# Crystals of space group Cmmm that contain oxygen: band gaps

For 10 crystals of space group Cmmm that contain oxygen we calculated the band gaps with revPBE in FLEUR, and the table collects those values. One thing to keep in mind: the structures were relaxed beforehand with a different method, PBEsol. The mean atomic mass isn't something we calculated. It follows directly from the formula.

| crystal | mean atomic mass (u) | band gap (eV) |
|---|---|---|
| Mg3ZnO4 | 25.29 | 3.5 |
| SiGeO4 | 27.45 | 3.2 |
| ScTaO4 | 48.32 | 2.7 |
| HfSnO4 | 60.20 | 2.5 |
| HfSiSn2O8 | 47.67 | 2.3 |
| HfGeO4 | 52.52 | 1.8 |
| VRuO4 | 36.00 | 0.0 |
| NbVO4 | 34.64 | 0.0 |
| NbRuO4 | 43.00 | 0.0 |
| ScTi3O4 | 31.57 | 0.0 |

Knowing the mean atomic mass of a crystal in this table doesn't really tell you much about its band gap.